## Mean nearest-neighbour distance, density and formation energy across crystals that contain niobium

The table below lists the mean nearest-neighbour distance, density and formation energy of 15 crystals that contain niobium, calculated with PBE in GPAW. The column for the mean atomic mass is taken from the formula rather than from the calculations.

| crystal | mean nearest-neighbour distance (Å) | density (g/cm³) | mean atomic mass (u) | formation energy (eV/atom) |
|---|---|---|---|---|
| KNbH3 (cubic perovskite) | 2.15 | 3.56 | 27 | 0.241 |
| ScNbSe3 (R-3) | 2.66 | 5.54 | 75 | -1.201 |
| NbVN2 (P3m1) | 1.91 | 5.96 | 43 | -0.766 |
| NbSi2Ge4Pb (Pm) | 2.53 | 6.03 | 81 | 0.200 |
| Ba2ZrNbO6 (P4/mmm) | 2.24 | 6.34 | 55 | -3.044 |
| TaNbMoP3 (R3) | 2.51 | 8.26 | 77 | -0.884 |
| NbN (rock salt) | 2.20 | 8.28 | 53 | -0.994 |
| Nb4Pt3P8 (P-4m2) | 2.53 | 8.54 | 80 | -0.480 |
| Ta5NbP6 (P-6) | 2.45 | 9.00 | 99 | -0.402 |
| TaNbMo2As4 (Pm) | 2.55 | 9.22 | 96 | -0.390 |
| NbAg (Pmma) | 2.78 | 9.48 | 100 | 0.265 |
| Ta2NbGe6 (C222) | 2.68 | 10.02 | 99 | -0.276 |
| TaNbC2 (Fd-3m) | 2.23 | 11.02 | 74 | -0.649 |
| Ta2NbC3 (I4/mmm) | 2.22 | 12.11 | 82 | -0.657 |
| TaNbWC3 (P3m1) | 2.21 | 12.48 | 82 | -0.371 |

A higher mean atomic mass tends to come with a larger mean nearest-neighbour distance in this table. Ta5NbP6 and ScNbSe3 go against this: Ta5NbP6 has a mean atomic mass of 99 u and ScNbSe3 one of 75 u, but the mean nearest-neighbour distance is 2.45 Å for Ta5NbP6 and 2.66 Å for ScNbSe3, so that of Ta5NbP6 is smaller. NbAg has the largest mean nearest-neighbour distance in the table, at 2.78 Å, and NbVN2 the smallest, at 1.91 Å.